For 11 crystals that contain silicon, the band gaps were calculated with PBE0@PBE using GPAW 26.7.0. The values are given below. Geometries were taken from a previous relaxation with PBEsol. No calculation is needed for the mean atomic mass, which is fixed by the formula of each crystal.

| crystal | structure | band gap (eV) | mean atomic mass (u) |
|---|---|---|---|
| Si3Ge | P2/m | 1.345 | 39.22 |
| Si21GeSn2 | Cm | 1.567 | 37.49 |
| Si6Ge7Sn | R3 | 1.734 | 56.83 |
| MgSiSb2 | I-42d | 2.049 | 73.98 |
| ZnCdSiTe4 | Ama2 | 2.677 | 102.33 |
| K2Ag2SiGeO6 | C2 | 3.405 | 40.89 |
| ZrSi2GeO8 | I-4m2 | 3.959 | 29.00 |
| SiGeSn2O8 | I-4 | 4.128 | 38.84 |
| SiGe2SnO8 | P2 | 4.785 | 35.00 |
| Al2Ga2SiO8 | C2/m | 6.062 | 26.88 |
| Si3GeO8 | Cmmm | 6.695 | 23.74 |

A higher mean atomic mass mostly goes together with a smaller band gap in this table. An exception is found for ZnCdSiTe4 and Si3Ge: ZnCdSiTe4 has the higher mean atomic mass of the two (102.33 u against 39.22 u), yet its band gap is larger (2.677 eV against 1.345 eV).

Of all entries, Si3GeO8 has the largest band gap, at 6.695 eV, while Si3Ge has the smallest band gap, at 1.345 eV. Of the crystals listed, 6 contain oxygen. Their mean band gap is 4.839 eV, against 1.874 eV for the remainder.